## Comparing maximum zone-centre phonon frequency without LO shift, shear modulus and density across crystals of space group Pmm2

Here we look at 9 crystals of space group Pmm2. Their maximum zone-centre phonon frequency without LO shift, shear modulus and density were calculated with PET-OMat-S, using UPET, and are given in the table.

| crystal | max. phonon at Γ, no LO shift (cm⁻¹) | shear modulus (GPa) | density (g/cm³) |
|---|---|---|---|
| Ga2InBSb4 | 449.9 | 26.88 | 5.525 |
| Zn3Pt3Sn2 | 224.3 | 20.41 | 11.926 |
| Ga5InP6 | 370.1 | 44.17 | 4.136 |
| MnFe2Ni3Pd2 | 253.7 | 67.18 | 9.048 |
| Ge7Pb | 263.8 | 31.54 | 5.680 |
| AlNi6Bi | 296.8 | 44.04 | 9.680 |
| MnCoNi6 | 288.1 | 82.35 | 8.755 |
| Ag2Pt2WMo3 | 227.8 | 59.94 | 14.113 |
| In2Cu3Ag3 | 188.5 | 32.87 | 9.258 |

The highest density we found belongs to Ag2Pt2WMo3, at 14.113 g/cm³. The lowest belongs to Ga5InP6, at 4.136 g/cm³. When we compare the density with the maximum zone-centre phonon frequency without LO shift, we see that a higher density usually comes with a lower maximum zone-centre phonon frequency without LO shift. This does not hold for AlNi6Bi and MnFe2Ni3Pd2, though: the density of AlNi6Bi is higher (9.680 g/cm³ compared with 9.048 g/cm³), yet its maximum zone-centre phonon frequency without LO shift is higher than that of MnFe2Ni3Pd2 (296.8 cm⁻¹ compared with 253.7 cm⁻¹).